This table covers 10 crystals of three elements. Its columns hold the volume per atom and formation energy, which we obtain from PBEsol calculations in Quantum ESPRESSO. The mean atomic mass does not come from the calculations. It follows from the formula.

```
crystal            mean atomic mass (u)  volume per atom (Å³)  formation energy (eV/atom)
V2CO (R-3m)                          32                 8.986                     −1.2680
CoNiSi4 (Pmmn)                       38                12.632                     −0.5413
NaYPd10 (P6/mmm)                     98                17.320                     −0.2125
Cd4HgS5 (Cm)                         81                24.946                     −0.5369
Ti3GeO8 (Cmmm)                       29                10.130                     −2.7671
Hf3PbB (Pm-3m)                      151                19.091                     −0.2945
ZnCdO2 (Cm)                          52                13.835                     −1.2118
Al2CoNi (P2_1)                       43                11.866                     −0.5079
Cu3NF3 (Pm-3m)                       37                10.221                     −0.6671
Na2Si2O5 (I4_1/a)                    20                14.794                     −2.5153
```

The volume per atom ranges from 8.986 Å³ for V2CO to 24.946 Å³ for Cd4HgS5. Crystals with a larger volume per atom mostly have a higher mean atomic mass as well. Na2Si2O5 and Al2CoNi break the tendency. The volume per atom is larger for Na2Si2O5 (14.794 Å³, against 11.866 Å³), while the mean atomic mass is lower for Na2Si2O5 (20 u, against 43 u).